**Results for crystals that contain tin: bulk modulus, Young's modulus and maximum zone-centre phonon frequency without LO shift**

Below: bulk modulus, Young's modulus and maximum zone-centre phonon frequency without LO shift for 15 crystals that contain tin, as calculated with MACE-MPA-0 in MACE 0.3.16.

```
crystal     structure  bulk modulus (GPa)  Young's modulus (GPa)  max. phonon at Γ, no LO shift (cm⁻¹)
WSnO4          P4/mmm               264.9                 247.55                                621.25
TiSiSn2O8         P-1               198.8                 280.07                                781.15
MgSnN2          I-42d               140.8                 151.23                                599.48
Mg2SiSnN4         I-4               139.8                 187.96                                699.71
CuSnO3         Pca2_1               131.2                 153.06                                594.99
Ba3Ta2SnO9      P-3m1               107.0                 109.69                                753.77
LiMgPtSn        F-43m                83.6                  90.14                                322.70
GeSnPb4C4        Imm2                72.4                  37.63                                427.95
GaSnBO4          Pnma                70.5                  98.18                               1228.79
Cd4SiSnO8         I-4                69.4                  42.65                                797.22
In3Cu4Sn         Pmm2                65.7                  48.77                                174.70
Ge2SnPb3C2       Pmm2                59.4                  50.21                                401.21
Ba2ZrSnS6      P4/mmm                55.7                  71.60                                337.74
Zr3Ge4Sn        P-43m                53.7                  11.19                                178.72
AgSn3           P-6m2                50.2                  10.29                                108.40
```

The Young's modulus was highest for TiSiSn2O8 (280.07 GPa) and lowest for AgSn3 (10.29 GPa). The table showed a tendency for the bulk modulus to be higher in crystals whose Young's modulus was higher. One case ran the other way: Ba2ZrSnS6, with the higher Young's modulus (71.60 GPa against 37.63 GPa for GeSnPb4C4), had a bulk modulus of 55.7 GPa, lower than the 72.4 GPa of GeSnPb4C4. The 3 crystals that contain germanium had a mean Young's modulus of 33.01 GPa. The others had a mean of 124.27 GPa.